The values of work function and density of states near the Fermi level in this table are calculated, not measured. They come from PBE runs in VASP for 18 films that contain titanium. Structures were relaxed beforehand with PBEsol.

```
crystal,crystal structure,film,work function (eV),DOS within 0.2 eV of the Fermi level (states/eV per atom)
TiWO4(100),Cmmm,13.3 Å,4.78,0.50
Ti4Al6Ni5Ru5(110),–,"10 Å, Ti at the surface",4.70,0.66
TiNiSi4(11-20),R-3m,5.5 Å,4.62,0.59
TiGaNiRu(110),P4mm,6.5 Å,4.57,0.49
Ti3Mo2Ge10(001),–,"11 Å, Mo at the surface",4.46,0.73
TiPtSi2(010),P2_1/m,7.4 Å,4.39,0.79
TiWGe(10-10),P-62m,12.1 Å,4.28,0.78
TiAl(110),Pmmm,9.5 Å,4.28,1.14
Ti3In(0001),P6_3/mmc,9.5 Å,4.23,1.68
TiAlCoCu(110),P4mm,6.0 Å,4.20,0.64
Ti2ZnSn(110),Pmmm,11.8 Å,4.18,1.06
HfTiSi2Ge2(100),C2,6.5 Å,4.13,0.58
TiSiGe(001),C2/c,4.3 Å,3.91,0.79
Ti2Si3Ge(001),P2/c,8.6 Å,3.85,0.70
TiC(110),rock salt,9.1 Å,3.79,0.39
Ti2O(10-10),CdI2 type,15.3 Å,3.63,0.93
Ti2N(110),I4_1/amd,5.8 Å,3.27,1.01
ZrTiN2(110),P4/mmm,11.0 Å,2.38,0.41
```

No clear link between work function and density of states near the Fermi level appears here. Ti3In(0001) and TiAlCoCu(110) have nearly the same work function, at 4.23 eV and 4.20 eV. Their density of states near the Fermi level differs clearly, at 1.68 states/eV per atom and 0.64 states/eV per atom. Ti3In(0001) has the highest density of states near the Fermi level in the table, at 1.68 states/eV per atom. TiC(110) has the lowest, at 0.39 states/eV per atom.